# Maximum zone-centre phonon frequency without LO shift, elastic constant C12 and mean nearest-neighbour distance for a set of crystals that contain tin

This table gives the maximum zone-centre phonon frequency without LO shift, elastic constant C12 and mean nearest-neighbour distance for 7 crystals that contain tin. The values come from calculations with SevenNet-l3i5, done in SevenNet 0.13.0.

```
crystal    structure  max. phonon at Γ, no LO shift (cm⁻¹)  C12 (GPa)  mean nearest-neighbour distance (Å)
NiPt2Sn       P4/mmm                                187.40        152                               2.8057
RbLaSn2S6     P4/mmm                                286.44         41                               2.7269
Cs2GeSnI6       P4/m                                125.90          7                               3.2485
MoGeSnC         P3m1                                517.00         79                               2.1764
SnPbTeS          R3m                                162.58         41                               3.0222
Cu3AuSn4       P-3m1                                189.68         69                               2.6500
LiAlSn2O6         R3                                670.62        108                               1.9877
```

At the top of the range in maximum zone-centre phonon frequency without LO shift stands LiAlSn2O6, with 670.62 cm⁻¹. At the bottom stands Cs2GeSnI6, with 125.90 cm⁻¹. Most crystals with a larger mean nearest-neighbour distance have a lower maximum zone-centre phonon frequency without LO shift. The rule is not strict. The tendency fails for RbLaSn2S6 and Cu3AuSn4. Of the two, RbLaSn2S6 has the larger mean nearest-neighbour distance, with 2.7269 Å against 2.6500 Å. But the maximum zone-centre phonon frequency without LO shift of RbLaSn2S6 is higher: 286.44 cm⁻¹ against 189.68 cm⁻¹. Not every crystal here has been made. Calculations of this kind cannot tell whether it can be. Some are known only on paper.